What follows is a table of net spin moment per atom, volume per atom and formation energy for 16 crystals that contain germanium, computed with VASP at the PBE+U level. The column with the mean atomic mass is taken from the formula of each crystal rather than from the calculations.

```
crystal       structure  mean atomic mass (u)  net moment per atom (μB)  volume per atom (Å³)  formation energy (eV/atom)
SrCrGe2O7          Cmcm                  36.1                     0.182                  14.4                      -2.262
CaCrGeO4           Pnma                  32.7                     0.000                  13.9                      -2.514
Rb2Mn3Ge5O14         P1                  38.5                     0.208                  15.1                      -2.111
CaMnGeO5           C2/c                  31.0                     0.375                  11.9                      -2.399
Ca2Fe2GeO7      P-42_1m                  31.4                     0.000                  14.2                      -2.379
GdY2Ge4            Cmcm                  89.4                     0.000                  22.6                      -0.789
EuNi9Ge4         I4/mcm                  69.3                     0.503                  13.4                      -0.352
Cs3CrGe2O7         C2/c                  54.5                     0.000                  21.4                      -2.103
Rb6CoGe2O8          P-1                  49.7                     0.176                  21.2                      -1.912
Na2MnGeO5        P4/nmm                  28.2                     0.000                  12.8                      -1.956
K2Fe2Ge2O7           Cm                  34.4                     0.615                  13.2                      -1.945
CrAg2GeO5        P4/nmm                  46.7                     0.224                  13.6                      -1.379
GdCo3Ge2          P-62m                  79.9                     1.161                  15.0                      -0.407
EuVGe3         P6_3/mmc                  84.2                     1.373                  19.6                      -0.410
EuCdGeSe4          Ama2                  93.3                     1.000                  28.8                      -1.155
Gd2Pt3Ge2          Pbam                 149.3                     2.014                  19.1                      -1.023
```

The volume per atom is largest for EuCdGeSe4, with 28.8 Å³, and smallest for CaMnGeO5, with 11.9 Å³. Across the table, crystals with a higher mean atomic mass tend to have a larger volume per atom as well, although the trend is not strict. An example that runs the other way is EuNi9Ge4, whose mean atomic mass of 69.3 u is higher than the 36.1 u of SrCrGe2O7, while its volume per atom, 13.4 Å³, is smaller than the 14.4 Å³ found for SrCrGe2O7. For the 10 crystals that contain oxygen, the mean volume per atom comes to 15.2 Å³, against 19.8 Å³ for the other entries. The calculations say nothing about whether each of these crystals can be made, and a number of them exist only on paper.